For 13 crystals that contain molybdenum we tabulate the Poisson's ratio, longitudinal speed of sound, Debye temperature and bulk modulus. These are computed results, obtained with PET-OMat-S using UPET.

| crystal | structure | Poisson's ratio | longitudinal speed of sound (km/s) | elastic Debye temperature (K) | bulk modulus (GPa) |
|---|---|---|---|---|---|
| CrMoSb4 | P2/m | 0.23 | 3.639 | 248 | 52.9 |
| CrMoSb4 | P2 | 0.24 | 3.675 | 249 | 54.8 |
| Ni3Ag4Mo | R3m | 0.38 | 4.316 | 261 | 135.2 |
| TiCu2Mo | Pmmm | 0.35 | 5.316 | 356 | 157.9 |
| Al4Ir2Ru2Mo | P3m1 | 0.42 | 4.791 | 238 | 158.2 |
| VAlMo | I4mm | 0.32 | 6.235 | 433 | 162.5 |
| MoO3 | ReO3 type | 0.25 | 8.939 | 706 | 192.8 |
| VCo4Mo | C2/m | 0.31 | 5.986 | 462 | 203.6 |
| AlCo4Mo | F-43m | 0.32 | 6.169 | 465 | 207.4 |
| CoRu3Mo3 | R3m | 0.33 | 5.841 | 402 | 246.2 |
| TaW4Mo3 | Pm | 0.34 | 5.008 | 322 | 258.1 |
| RhRu3W2Mo2 | Pm | 0.36 | 5.233 | 335 | 259.8 |
| Hf3MoN4 | Pmn2_1 | 0.24 | 6.282 | 540 | 267.7 |

For the longitudinal speed of sound, the extremes are MoO3 (8.939 km/s) and CrMoSb4 (P2/m) (3.639 km/s), the former being the highest and the latter the lowest. As a general trend, a crystal with a higher Debye temperature tends to have a higher longitudinal speed of sound too. One case running against this is CrMoSb4 (P2), whose Debye temperature (249 K) exceeds that of Al4Ir2Ru2Mo (238 K) while its longitudinal speed of sound (3.675 km/s) is lower than that of Al4Ir2Ru2Mo (4.791 km/s).